The table lists the energy above the bulk, layer spacing and electron affinity of 6 sheets that contain tellurium. All values were calculated with rVV10 in the unnamed plane-wave code.

| crystal | form | energy above the bulk (J/m²) | layer spacing (Å) | electron affinity (eV) |
|---|---|---|---|---|
| Sc2TeSe2 | 2 layers | 0.34 | 9.65 | 4.74 |
| SiTe2 | 2 layers | 0.37 | 6.81 | 4.28 |
| GeBiTe3 | 4 layers | 0.38 | 7.17 | 4.89 |
| BiSbTeSe2 | 2 layers | 0.44 | 9.83 | 5.09 |
| WTe2 | 3 layers | 0.47 | 7.12 | 3.84 |
| SnTe | 3 layers | 0.52 | 6.38 | 3.82 |

The electron affinity spans from 3.82 eV for SnTe to 5.09 eV for BiSbTeSe2. In most cases, where the layer spacing is larger, the electron affinity is larger. Sc2TeSe2 goes against this. Its layer spacing is larger than that of GeBiTe3 (9.65 Å against 7.17 Å). Yet its electron affinity is smaller (4.74 eV against 4.89 eV).